# Table of band gap and maximum atomic spin moment for crystals of space group C2/m

The values in the following table are the band gap and maximum atomic spin moment of 8 crystals of space group C2/m. I obtained them from r2SCAN calculations carried out in VASP 6.6.1. The structures used here had been relaxed beforehand with rev-vdW-DF2, not with the method of the calculations themselves.

```
crystal,band gap (eV),max. spin moment of an atom (μB)
MnPO3,3.291,4.51
MnPS3,1.726,4.36
MnPSe3,1.206,4.35
MnPTe3,0.000,3.34
MnSbSe3,0.000,3.27
CrPS4,1.143,2.97
CoCl2,1.434,2.61
Ni2BrCl3,1.746,1.57
```

The largest maximum atomic spin moment in the table belongs to MnPO3 (4.51 μB), the smallest to Ni2BrCl3 (1.57 μB). The maximum atomic spin moment does not follow the band gap in any clear way here. I compared the 5 crystals that contain manganese with the remainder. Their mean maximum atomic spin moment is 3.97 μB, that of the others 2.38 μB.